Calculated volume per atom, formation energy and density for crystals of space group Pm

For 13 crystals of space group Pm, I give the volume per atom, formation energy and density below. These are calculated values, obtained with PBE as implemented in VASP. The mean atomic mass is not a calculated result. It follows directly from the formula.

```
crystal        volume per atom (Å³)  formation energy (eV/atom)  mean atomic mass (u)  density (g/cm³)
CoIr                          12.93                       0.052                   126            16.13
CoPt2RuSi4                    14.04                      -0.634                    83             9.80
InCuAg5Sn                     18.46                      -0.001                   105             9.40
Ti2CoNiPd2Si2                 13.77                      -0.412                    60             7.27
Ti2V2PdSi3                    14.77                      -0.460                    49             5.46
B5Sb3As8                      21.47                       0.239                    64             4.92
Ga4In6Sb3AsP6                 27.28                      -0.184                    80             4.85
GaInAsP                       25.13                      -0.284                    73             4.80
Mg3Zn4CdO8                    12.83                      -1.835                    36             4.65
Ga8As3P5                      21.86                      -0.377                    59             4.45
Mg3Zn2CdS6                    22.57                      -1.067                    42             3.12
Al4PN3                        12.72                      -0.985                    23             2.95
Si4GeSnP8                     22.35                       0.087                    39             2.93
```

Of all entries, CoIr shows the highest density, 16.13 g/cm³. At the other end is Si4GeSnP8, with 2.93 g/cm³. Where the mean atomic mass is higher, the density is usually higher too. Compare Ga4In6Sb3AsP6 with Ti2CoNiPd2Si2: Ga4In6Sb3AsP6 has the higher mean atomic mass (80 u versus 60 u), but a density (4.85 g/cm³) that is lower than that of Ti2CoNiPd2Si2 (7.27 g/cm³). Density follows from mean atomic mass divided by volume per atom. For Ga4In6Sb3AsP6 the volume per atom, 27.28 Å³, exceeds that of Ti2CoNiPd2Si2, 13.77 Å³, by more than its mass exceeds that of Ti2CoNiPd2Si2, so Ga4In6Sb3AsP6 ends up the less dense crystal. The tendency also fails for GaInAsP and Ti2V2PdSi3. I get 73 u and 49 u for the mean atomic mass, so GaInAsP has the higher mean atomic mass, but I get 4.80 g/cm³ and 5.46 g/cm³ for the density, so its density is lower. Although its atoms are heavier, GaInAsP is less dense than Ti2V2PdSi3 because they take up more room: 25.13 Å³ per atom against 14.77 Å³. Density is mean atomic mass over volume per atom, so this accounts for the difference. The crystals that contain cobalt, 3 in number, average 11.07 g/cm³ in density, while the rest average 4.75 g/cm³.

PBE tends to overestimate volumes slightly. The densities here are correspondingly slightly too low.